**Minimum direct gaps for a set of crystals that contain selenium**

Below are calculated values of minimum direct gaps for 6 crystals that contain selenium. The calculations used PBE in CP2K 2026.2. PBEsol was used for the preceding structure relaxation. The mean atomic mass needs no calculation. The formula fixes it.

| crystal | mean atomic mass (u) | minimum direct gap (eV) |
|---|---|---|
| ZrHf3Se8 (Pmm2) | 104.9 | 0.25 |
| Pb2SeS (R-3m) | 131.4 | 0.29 |
| Cd2TeSe (P2) | 107.8 | 0.32 |
| Zr3HfSe8 (Amm2) | 90.3 | 0.41 |
| Nb2Pd3Se8 (Pbam) | 87.4 | 0.57 |
| Ag3AsSe3 (R3c) | 90.8 | 0.90 |

The minimum direct gap ranges from 0.25 eV for ZrHf3Se8 to 0.90 eV for Ag3AsSe3. In this table, the mean atomic mass tends to be lower where the minimum direct gap is larger. Compare Pb2SeS with ZrHf3Se8. The minimum direct gap of Pb2SeS is larger, at 0.29 eV versus 0.25 eV. Its mean atomic mass, at 131.4 u versus 104.9 u, is higher all the same.